## Density and volume per atom computed for crystals of the CdI2 type

For 9 crystals of the CdI2 type, the table gives the density and volume per atom as calculated in VASP 6.6.1 at the PBEsol+D4 level.

```
crystal,density (g/cm³),volume per atom (Å³)
SnSe2,6.3,24.47
PtSe2,10.2,19.08
Co2Pd,10.5,11.81
TiSe2,5.7,19.88
TiTe2,6.9,24.48
TaSe2,9.1,20.51
TaS2,7.5,18.07
GeI2,5.5,33.06
PtS2,8.7,16.48
```

There is a tendency for the volume per atom to be smaller when the density is higher. The tendency does not hold for PtSe2 and PtS2. Although PtSe2 has a higher density (10.2 g/cm³ against 8.7 g/cm³), its volume per atom of 19.08 Å³ is larger than the 16.48 Å³ of PtS2.

Comparing PtSe2 with PtS2, the volume per atom points to a lower density for PtSe2. The heavier atoms of PtSe2, 117.7 u on average against 86.4 u, reverse this and make PtSe2 the denser crystal. Of all entries, GeI2 has the largest volume per atom (33.06 Å³) and Co2Pd the smallest volume per atom (11.81 Å³).